**Net spin moment per atom and band gap on the k-point mesh for a set of crystals that contain germanium**

For 10 crystals that contain germanium, we calculated the net spin moment per atom and band gap on the k-point mesh with PBE+U, using VASP 6.6.1. The results are collected in the table below. A gap below 0.1 eV counts as zero.

```
crystal       structure  net moment per atom (μB)  gap on the k-point mesh (eV)
Ba3Ni2Ge4O14         C2                      0.09                          0.77
EuGe6C8            Imm2                      0.46                          0.00
GeFe2O4        I4_1/amd                      0.00                          1.68
EuNi3Ge2         P6/mmm                      1.23                          0.00
Na3VGe2O7      P6_3/mmc                      0.15                          1.58
Mn3NiGeO7          P6_3                      1.25                          0.00
EuIr2SiGe        P4/nmm                      1.40                          0.00
SrCr2Ge2O8          P-3                      0.00                          2.15
K2Ni2Ge2O7        P-31m                      0.00                          2.79
RbFeGe3O8            C2                      0.00                          2.95
```

If we take only the 7 crystals that contain oxygen, the mean net spin moment per atom is 0.21 μB, compared with 1.03 μB for the remaining ones. As a rule, the net spin moment per atom tends to be smaller where the band gap on the k-point mesh is larger. Compare Na3VGe2O7 and Ba3Ni2Ge4O14: Na3VGe2O7 has a larger band gap on the k-point mesh, 1.58 eV against 0.77 eV, and still its net spin moment per atom of 0.15 μB is larger than the 0.09 μB of Ba3Ni2Ge4O14.